**Crystals that contain tantalum compared by density and shear modulus**

The values below are calculated with r2SCAN in the unnamed code and cover the density and shear modulus of 9 crystals that contain tantalum.

```
crystal    structure  density (g/cm³)  shear modulus (GPa)
Ta2VN3           R32            12.48               250.42
TaMoN2          Pmm2            12.13               198.72
Ta2MoCN2        Amm2            12.15               188.76
Ta6CN2          P312            15.48               162.15
K2TaVO6        Fm-3m             5.74               125.43
TaSN          P4/nmm             9.81                78.97
Ta3AgPtW3       Pmmm            17.47                77.21
TaPd            R-3m            14.62                64.46
TaSi2         P6/mmm             9.07                53.12
```

Across the table, the shear modulus does not follow the density in any clear way. The 5 crystals that contain nitrogen have a mean shear modulus of 175.80 GPa, and the others one of 80.05 GPa.